Table of densities for crystals of three elements

The table below gives the densities of 11 crystals of three elements, calculated with PBE in VASP 6.6.1. Unlike the other columns, the mean atomic mass needs no calculation, since the formula alone fixes it.

| crystal | density (g/cm³) | mean atomic mass (u) |
|---|---|---|
| TiTl2Te3 (P6_3/mcm) | 7.1 | 139.90 |
| NbFe3Sn (Pm-3m) | 6.2 | 75.83 |
| CsTlSe2 (P6_3/mmc) | 6.1 | 123.81 |
| Zn3SnO3 (P1) | 6.0 | 51.84 |
| Tl3ICl2 (P6/mmm) | 5.7 | 135.16 |
| SiGe5C6 (P3m1) | 5.4 | 38.61 |
| Cd3HgS4 (I-42m) | 5.3 | 83.26 |
| Be2CdS (P-4m2) | 3.9 | 40.62 |
| K4CuPb (P6/mmm) | 3.1 | 71.19 |
| ScSiC3 (P6/mmm) | 2.6 | 21.81 |
| Be2SbP3 (Cmm2) | 2.4 | 38.78 |

In most cases, going to a crystal with a higher density also brings a higher mean atomic mass. A counterexample is NbFe3Sn, which has a higher density than Tl3ICl2 (6.2 g/cm³ against 5.7 g/cm³) and still a mean atomic mass that is lower (75.83 u against 135.16 u).

Tl3ICl2 is less dense than NbFe3Sn even though its atoms are heavier. The reason is that they take up more room, with a volume per atom of 39.0 Å³ against 20.2 Å³. Density is mean atomic mass over volume per atom, so the extra volume more than offsets the extra mass. The highest density in the table belongs to TiTl2Te3, at 7.1 g/cm³, and the lowest to Be2SbP3, at 2.4 g/cm³. A similar density does not mean a similar mean atomic mass. For CsTlSe2 the values are 6.1 g/cm³ and 123.81 u, for Zn3SnO3 they are 6.0 g/cm³ and 51.84 u. If we split the table, the 3 crystals that contain thallium average 6.3 g/cm³ in density, and the rest average 4.4 g/cm³.